What follows is a set of 15 silicon-doped crystals, with the distance to the site's neighbours, change in volume per atom and substitution energy of each worked out by calculation with PET-OMat-S in UPET.

| crystal | crystal structure | defect | mean distance to neighbours (Å) | change in volume (%) | substitution energy (eV) |
|---|---|---|---|---|---|
| MgSnO3 | R-3 | Si-doped, cell of 40 atoms | 1.860 | -2.6 | -2.42 |
| AlInO3 | R32 | Si-doped, cell of 40 atoms | 1.868 | -2.3 | -1.56 |
| Ga2O3 | R-3c | Si-doped, cell of 40 atoms | 1.849 | -1.3 | -0.87 |
| Zr5Ge3 | P6_3/mcm | Si-doped, cell of 32 atoms | 2.948 | -0.3 | -0.03 |
| SrAlSnH | P3m1 | Si-doped, cell of 36 atoms | 2.523 | -1.7 | 0.19 |
| LiAl2Rh | Heusler | Si-doped, cell of 32 atoms | 2.553 | -0.5 | 0.24 |
| GeSb2Te4 | R-3m | Si-doped, cell of 28 atoms | 2.912 | -1.3 | 0.43 |
| AlPt3 | I4/mcm | Si-doped, cell of 32 atoms | 2.767 | 0.0 | 0.97 |
| Al5Ga2As7 | C2 | Si-doped, cell of 28 atoms | 2.424 | -0.5 | 1.00 |
| GaInSbAs | P3m1 | Si-doped, cell of 36 atoms | 2.560 | 0.1 | 1.06 |
| Cd3As2 | P4_2/nmc | Si-doped, cell of 40 atoms | 2.602 | -0.7 | 1.13 |
| Ga2SbP | P3m1 | Si-doped, cell of 36 atoms | 2.450 | 0.0 | 1.18 |
| AlIn5As2P4 | P3m1 | Si-doped, cell of 48 atoms | 2.562 | -0.2 | 1.36 |
| AlInCu2O4 | P-3m1 | Si-doped, cell of 32 atoms | 1.890 | -0.7 | 2.75 |
| Li3BN2 | P4_2/mnm | Si-doped, cell of 24 atoms | 1.635 | 5.4 | 2.80 |

Where the substitution energy is higher, the change in volume per atom is usually larger as well. The trend is not without exceptions. The substitution energy of Si-doped AlInCu2O4 is higher than that of Si-doped AlPt3, 2.75 eV compared with 0.97 eV, but the change in volume per atom of Si-doped AlInCu2O4 is smaller: -0.7 % against 0.0 %. For substitution energy, Si-doped Li3BN2 sits at the upper end of the table with 2.80 eV and Si-doped MgSnO3 at the lower end with -2.42 eV. Each defect carries no charge, and its energy assumes that atoms are exchanged with the pure elements.